# Band gap, density and volume per atom for a set of crystals that contain oxygen

For 7 crystals that contain oxygen, the band gap, density and volume per atom were calculated with PBE using Quantum ESPRESSO 7.5. The results are given below.

| crystal | structure | band gap (eV) | density (g/cm³) | volume per atom (Å³) |
|---|---|---|---|---|
| LuScO3 | R-3c | 3.5 | 6.734 | 13.213 |
| HfSn3O8 | Immm | 1.5 | 7.227 | 12.687 |
| SrAl2PbO6 | R32 | 0.0 | 6.682 | 11.053 |
| MnNiO2 | Fd-3m | 0.0 | 5.972 | 10.123 |
| Mg2TiSiO6 | Cm | 2.1 | 3.620 | 10.116 |
| Mg3ZnO4 | Pmmm | 2.8 | 4.303 | 9.758 |
| MgBe3O4 | Cm | 5.5 | 2.893 | 8.276 |

At 13.213 Å³, the volume per atom of LuScO3 is the largest in the set. That of MgBe3O4, 8.276 Å³, is the smallest. The volume per atom is mostly larger where the density is higher, though not in every case. The tendency does not hold for HfSn3O8 and LuScO3. The density of HfSn3O8 is higher, 7.227 g/cm³ against 6.734 g/cm³, but its volume per atom, 12.687 Å³, is smaller than that of LuScO3, 13.213 Å³. Dividing the mean atomic mass by the volume per atom gives the density. In units of u and Å³, a factor of 1.6605 is needed to express it in g/cm³. For the 3 crystals that contain magnesium, the mean volume per atom is 9.383 Å³. For the remaining crystals it is 11.769 Å³.